For 14 crystals that contain carbon, the formation energy, density and volume per atom were calculated with r2SCAN, using VASP, and are given below.

```
crystal             formation energy (eV/atom)  density (g/cm³)  volume per atom (Å³)
Zr4C3N (Pm-3m)                           −1.35              6.7                12.825
Si5PbC6 (Cm)                              0.04              5.1                11.431
SnC3O8 (C2)                              −1.10              4.2                 9.390
Fe3SnC (Pm-3m)                            0.34              9.0                10.960
Ge2Pb5C3 (P3m1)                           1.07              8.4                23.942
Zr2CO (P6_3/mmc)                         −1.98              6.8                12.832
Ta2MoCN2 (Amm2)                          −0.90             12.1                11.386
Nb2SiC (Pmmn)                            −0.38              6.6                14.247
Zr2CN (P-3m1)                            −1.55              6.9                12.599
LuAl3C3 (P6_3/mmc)                       −0.53              5.7                12.106
TiSi4C5 (I-4m2)                          −0.28              3.4                10.885
Ge4SnC (P2_1)                             0.31              5.8                20.004
Y2Re4SiGeC2 (Amm2)                       −0.47             11.0                15.808
Hf2VWC4 (C2/m)                           −0.71             12.1                10.962
```

Within this table, no clear connection was found between the volume per atom of a crystal and its density. Densities were obtained by dividing the mean atomic mass, in u, by the volume per atom, in Å³, and multiplying by 1.6605 to convert to g/cm³. The volume per atom of Fe3SnC, 10.960 Å³, was close to that of TiSi4C5, 10.885 Å³. Their densities differed clearly, however: 9.0 g/cm³ against 3.4 g/cm³.